Each row gives one of 11 crystals that contain oxygen. The columns hold the band gap and density, as calculated with rVV10 in the unnamed plane-wave code.

| crystal | band gap (eV) | density (g/cm³) |
|---|---|---|
| SnO (zinc blende) | 0.00 | 5.39 |
| In2TeO3 (Pma2) | 0.00 | 5.16 |
| PdN2O6 (P2_1/c) | 1.40 | 3.46 |
| Ca2CuOsO6 (Fm-3m) | 0.00 | 5.87 |
| SnPbO2 (Pmm2) | 0.32 | 7.52 |
| NiO2 (P6_3mc) | 0.75 | 5.00 |
| MnH2O2 (C2/m) | 0.68 | 3.28 |
| CO2 (I-42d) | 7.60 | 3.13 |
| MnCrAl2Cl4O4 (Fmm2) | 0.26 | 3.24 |
| CuSn3O4 (P4mm) | 0.00 | 5.80 |
| WO2 (fluorite) | 0.00 | 11.64 |

WO2 has the highest density in the table, at 11.64 g/cm³. CO2 has the lowest, at 3.13 g/cm³. Crystals with a higher density mostly have a smaller band gap. The tendency has exceptions. Compare SnPbO2 with In2TeO3. The density of SnPbO2 is higher, at 7.52 g/cm³ versus 5.16 g/cm³. Its band gap, at 0.32 eV versus 0.00 eV, is larger all the same.